Each of the 7 crystals of space group P-6m2 in the table has been treated with PBEsol in Quantum ESPRESSO 7.5, and the Fermi velocity, transverse speed of sound and mean nearest-neighbour distance given there are the results of these calculations.

```
crystal  mean Fermi velocity (×10⁵ m/s)  transverse speed of sound (km/s)  mean nearest-neighbour distance (Å)
Al3Ag                            10.742                               2.7                                 2.80
Al3Rh                             5.306                               2.6                                 2.61
NiRh3                             2.788                               3.0                                 2.57
TaNbN2                            4.621                               4.5                                 2.19
VWN2                              4.539                               4.5                                 2.10
Fe3N                              2.152                               3.8                                 2.05
V2CN                              4.208                               4.5                                 1.96
```

- The 4 crystals that contain nitrogen have a mean transverse speed of sound of 4.3 km/s, compared with 2.8 km/s for the rest.
- A higher transverse speed of sound generally goes along with a smaller mean nearest-neighbour distance in this table.
- A comparison of TaNbN2 with Fe3N runs the other way. With 4.5 km/s against 3.8 km/s, the transverse speed of sound of TaNbN2 is higher, while its mean nearest-neighbour distance, 2.19 Å against 2.05 Å, is larger.